Calculated Poisson's ratio, Young's modulus and density of crystals of space group Pmm2

Listed below are the Poisson's ratio, Young's modulus and density of 13 crystals of space group Pmm2. None of the values is taken from experiment: each was calculated with PET-MAD-S 1.6, with UPET used for the runs.

```
crystal      Poisson's ratio  Young's modulus (GPa)  density (g/cm³)
TaNb2VN4                0.20                    530             9.51
ZrHfNb2N4               0.20                    428             9.49
Ti2Ta2CN3               0.26                    389            10.36
TaVP2                   0.22                    287             8.40
Nb3Al2W3                0.25                    258            11.26
Cu2AgPt                 0.36                    122            12.69
GaIn3As2N2              0.32                     99             6.13
AlGa3Sb3P               0.24                     86             4.93
Al2Ga2BiSb3             0.27                     67             5.32
GaIn3Sb3As              0.28                     61             5.59
GaIn3Sb4                0.28                     58             5.60
Mg3CdTeSeS2             0.34                     48             3.55
Mg3Zn5Te8               0.31                     48             4.86
```

A tendency can be seen in the table: where the Poisson's ratio is higher, the Young's modulus is usually lower. Exceptions do occur. For Cu2AgPt, a Poisson's ratio of 0.36 is found together with a Young's modulus of 122 GPa, and for GaIn3Sb4, a Poisson's ratio of 0.28 together with a Young's modulus of 58 GPa. Thus Cu2AgPt has the higher Poisson's ratio, but its Young's modulus is higher. A further exception is given by GaIn3As2N2 and GaIn3Sb3As: GaIn3As2N2 has the higher Poisson's ratio (0.32 against 0.28), yet its Young's modulus of 99 GPa is higher than the 61 GPa found for GaIn3Sb3As. The table may be divided into the 3 crystals that contain niobium and the others. The mean Poisson's ratio is 0.22 in the first group and 0.29 in the second.